Below you will find 17 crystals that contain oxygen, together with their minimum direct gap and mean nearest-neighbour distance. These numbers were calculated using CP2K and PBE.

| crystal | minimum direct gap (eV) | mean nearest-neighbour distance (Å) |
|---|---|---|
| WSiO5 (I4mm) | 1.78 | 1.7275 |
| GeO2 (C222_1) | 3.19 | 1.7578 |
| Sn3PO4F3 (R3) | 4.03 | 1.8774 |
| AlGaCu2O4 (P2/m) | 1.16 | 1.9110 |
| HfO2 (P6_422) | 4.60 | 1.9382 |
| LaYNb2O8 (C2) | 3.72 | 1.9727 |
| Mg2ZrGeO6 (R3) | 3.61 | 1.9914 |
| Sc2O3 (P-42_1c) | 4.18 | 2.0098 |
| Na2ZrMoO6 (R3) | 1.96 | 2.0447 |
| BaTaSbO6 (F-43m) | 1.94 | 2.0852 |
| ZrHfO4 (P2_1/c) | 3.65 | 2.0892 |
| LaTiNO2 (Imma) | 0.94 | 2.0944 |
| LaTaSn2O6 (C2/m) | 1.91 | 2.1004 |
| ScInO3 (R3m) | 2.08 | 2.1051 |
| PbBiSbO6 (P312) | 1.11 | 2.1364 |
| La2MgO4 (I4/mmm) | 2.57 | 2.1540 |
| HfSO (P2_13) | 3.64 | 2.2403 |

If you compare the minimum direct gap with the mean nearest-neighbour distance, you will not find any clear pattern here. Splitting the table in two is useful here: the 3 crystals that contain hafnium average 3.96 eV in minimum direct gap, and the others average 2.44 eV.